Calculated elastic constant C44, Poisson's ratio and mean nearest-neighbour distance of crystals that contain zirconium

Calculations with MACE-MPA-0, run in MACE, provide the elastic constant C44, Poisson's ratio and mean nearest-neighbour distance of the 14 crystals that contain zirconium below.

| crystal | structure | C44 (GPa) | Poisson's ratio | mean nearest-neighbour distance (Å) |
|---|---|---|---|---|
| ZrTiC2 | P4/mmm | 165.7 | 0.21 | 2.2820 |
| Zr3Hf2C5 | R-3m | 195.3 | 0.22 | 2.3418 |
| ZrHfCN | P4/mmm | 165.4 | 0.23 | 2.3045 |
| Zr5Al2C3 | R-3m | 100.9 | 0.24 | 2.4397 |
| ZrTaSi2 | R-3m | 134.9 | 0.25 | 2.5948 |
| SrZrO3 | cubic perovskite | 71.4 | 0.26 | 2.2720 |
| ZrSnTe | P4/nmm | 49.8 | 0.26 | 3.0062 |
| Zr10AlSnPb6 | P-31m | 56.4 | 0.26 | 2.9367 |
| EuZrSO2 | P4/mmm | 23.3 | 0.27 | 2.3586 |
| Zr2HfTaN4 | P-6m2 | 128.2 | 0.27 | 2.2501 |
| ZrZn2 | cubic Laves | 48.6 | 0.28 | 2.7564 |
| ZrNbCrN3 | P3m1 | 135.6 | 0.32 | 2.1559 |
| Zr3Hf2O10 | I4/mmm | 44.1 | 0.33 | 2.2134 |
| ZrTaPb2O6 | Fm-3m | 43.8 | 0.34 | 2.2118 |

Of all entries, Zr3Hf2C5 has the highest elastic constant C44 (195.3 GPa) and EuZrSO2 the lowest elastic constant C44 (23.3 GPa). A higher elastic constant C44 generally goes along with a lower Poisson's ratio in this table, although the trend is not strict. One exception involves ZrNbCrN3 and ZrSnTe. The elastic constant C44 of ZrNbCrN3 (135.6 GPa) exceeds that of ZrSnTe (49.8 GPa), while its Poisson's ratio (0.32) is higher than that of ZrSnTe (0.26). A mean elastic constant C44 of 156.8 GPa holds for the 4 crystals that contain carbon, against 73.6 GPa for the rest. With elastic constants C44 of 134.9 GPa and 135.6 GPa, ZrTaSi2 and ZrNbCrN3 are close in elastic constant C44. Their Poisson's ratios, 0.25 and 0.32, are not.